Crystals of space group Cmmm, with calculated formation energy and mean nearest-neighbour distance

Calculations with PBEsol in the unnamed code gave the formation energy and mean nearest-neighbour distance of the 15 crystals of space group Cmmm listed here. The mean atomic mass came from the formula alone and needed no calculation.

| crystal | formation energy (eV/atom) | mean nearest-neighbour distance (Å) | mean atomic mass (u) |
|---|---|---|---|
| TiTa | 0.06 | 2.81 | 114.41 |
| SrEu | 0.03 | 3.88 | 119.79 |
| In3Pb | 0.00 | 3.27 | 137.91 |
| Nb2CuRu | −0.05 | 2.74 | 87.61 |
| V5Ir | −0.31 | 2.53 | 74.49 |
| Cr2AlB2 | −0.51 | 2.01 | 30.52 |
| Zr3VC4 | −0.73 | 2.23 | 46.58 |
| Zr3NbC4 | −0.88 | 2.28 | 51.83 |
| Zr3TaC4 | −0.91 | 2.28 | 62.83 |
| GaAlN2 | −0.98 | 1.89 | 31.18 |
| BaNi3O4 | −1.24 | 1.97 | 47.18 |
| ZrHfN | −1.36 | 2.23 | 94.57 |
| TaIrO4 | −1.85 | 2.00 | 72.86 |
| BaSrO4 | −1.95 | 1.85 | 48.16 |
| Ba2CaTi3O9 | −3.20 | 2.11 | 40.16 |

Of the crystals listed, TiTa had the highest formation energy, 0.06 eV/atom, and Ba2CaTi3O9 had the lowest formation energy, −3.20 eV/atom. A larger mean nearest-neighbour distance mostly went together with a higher formation energy.

Not every crystal followed this tendency. Ba2CaTi3O9, with a mean nearest-neighbour distance of 2.11 Å, had a larger mean nearest-neighbour distance than GaAlN2 (1.89 Å), yet its formation energy of −3.20 eV/atom was lower than the −0.98 eV/atom of GaAlN2. The tendency did not hold for Zr3TaC4 and Cr2AlB2 either. Of the two, Zr3TaC4 had the larger mean nearest-neighbour distance (2.28 Å, against 2.01 Å for Cr2AlB2), and yet the formation energy of Zr3TaC4, −0.91 eV/atom, was lower than the −0.51 eV/atom of Cr2AlB2. Down the group, the formation energy fell at every step: Zr3VC4 −0.73 eV/atom, Zr3NbC4 −0.88 eV/atom, Zr3TaC4 −0.91 eV/atom. For the 4 crystals that contain oxygen, the mean formation energy came to −2.06 eV/atom. The remaining crystals averaged −0.51 eV/atom. Although the mean nearest-neighbour distance of Cr2AlB2 (2.01 Å) was close to that of TaIrO4 (2.00 Å), the formation energy differed markedly between them, −0.51 eV/atom against −1.85 eV/atom.